**Computed values of band gap and maximum atomic spin moment for crystals of three elements**

I used SIESTA with PBE+U to calculate the band gap and maximum atomic spin moment of 7 crystals of three elements. The table collects the results. For the structures I relied on a prior relaxation with r2SCAN. No calculation was needed for the mean atomic mass, since the formula fixes it.

| crystal | structure | band gap (eV) | max. spin moment of an atom (μB) | mean atomic mass (u) |
|---|---|---|---|---|
| CrHO2 | I4/m | 1.91 | 2.9 | 21.25 |
| CrHO2 | Pmn2_1 | 2.17 | 2.9 | 21.25 |
| CrHO2 | Pnma | 2.17 | 2.9 | 21.25 |
| FeSbO3 | R3m | 2.30 | 4.2 | 45.12 |
| BiFeO3 | R3m | 2.46 | 4.2 | 62.56 |
| LaFeO3 | R3m | 2.57 | 4.1 | 48.55 |
| MnCO3 | R-3c | 3.82 | 4.6 | 22.99 |

No crystal here has a band gap above that of MnCO3 (3.82 eV) or below that of CrHO2 (I4/m) (1.91 eV). Where the maximum atomic spin moment is larger, the band gap tends to be larger too.

One deviation concerns FeSbO3 and LaFeO3: with 4.2 μB against 4.1 μB, FeSbO3 has the larger maximum atomic spin moment, yet its band gap, 2.30 eV, is smaller than the 2.57 eV of LaFeO3. Separating out the 3 crystals that contain chromium gives a mean band gap of 2.08 eV for them and 2.79 eV for the rest.